# Calculated minimum optical phonon frequency, maximum zone-centre phonon frequency without LO shift and mean nearest-neighbour distance of crystals that contain oxygen

The calculations used MACE-MPA-0 in MACE 0.3.16 and cover 21 crystals that contain oxygen. For each, the table gives the minimum optical phonon frequency, maximum zone-centre phonon frequency without LO shift and mean nearest-neighbour distance.

| crystal | structure | min. optical phonon at Γ (cm⁻¹) | max. phonon at Γ, no LO shift (cm⁻¹) | mean nearest-neighbour distance (Å) |
|---|---|---|---|---|
| YBO3 | cubic perovskite | -654 | 606 | 1.896 |
| Ba2CuSb2O6 | I4/mmm | -318 | 692 | 2.198 |
| W2SeO9 | Cmmm | -264 | 884 | 1.875 |
| HfTiGe2O6 | Amm2 | -215 | 656 | 1.921 |
| Li2AlRhO4 | P-3m1 | -190 | 871 | 1.844 |
| LaNbAl2O7 | Cmcm | -163 | 845 | 1.901 |
| Cd5Se4O | I4/mmm | -147 | 469 | 2.593 |
| TiRuO4 | Pmn2_1 | -121 | 696 | 1.961 |
| ZrHfNb2O8 | C2/m | -110 | 618 | 2.083 |
| HfTiMoO6 | Imm2 | -105 | 629 | 2.138 |
| NaCa4AsO3 | P-6m2 | -85 | 484 | 2.375 |
| RbBiO2 | R-3m | -81 | 358 | 2.588 |
| Zr3GeO8 | Amm2 | -40 | 742 | 1.976 |
| BaZr2PbO6 | I4mm | -39 | 757 | 2.215 |
| Rb2Y2S3O | Pm | 45 | 364 | 2.703 |
| HfCd4SnO8 | P2/m | 61 | 618 | 2.154 |
| V2CrO6 | I-42m | 70 | 911 | 1.836 |
| Al2CuAgO4 | P-6m2 | 70 | 732 | 1.936 |
| PdO2 | I4_1/amd | 81 | 498 | 2.001 |
| LuYTa2O8 | C2 | 99 | 789 | 1.974 |
| SiGeSn2O8 | C2/m | 125 | 779 | 1.877 |

The highest minimum optical phonon frequency in the table belongs to SiGeSn2O8, at 125 cm⁻¹, and the lowest minimum optical phonon frequency to YBO3, at -654 cm⁻¹. In this table, the mean nearest-neighbour distance and the minimum optical phonon frequency show no clear relation. The mean nearest-neighbour distance is almost equal for YBO3 (1.896 Å) and HfTiGe2O6 (1.921 Å), whereas the minimum optical phonon frequency is -654 cm⁻¹ and -215 cm⁻¹, respectively.

In the table, imaginary phonon frequencies are listed as negative values. Their presence means that the structure is unstable in the given arrangement.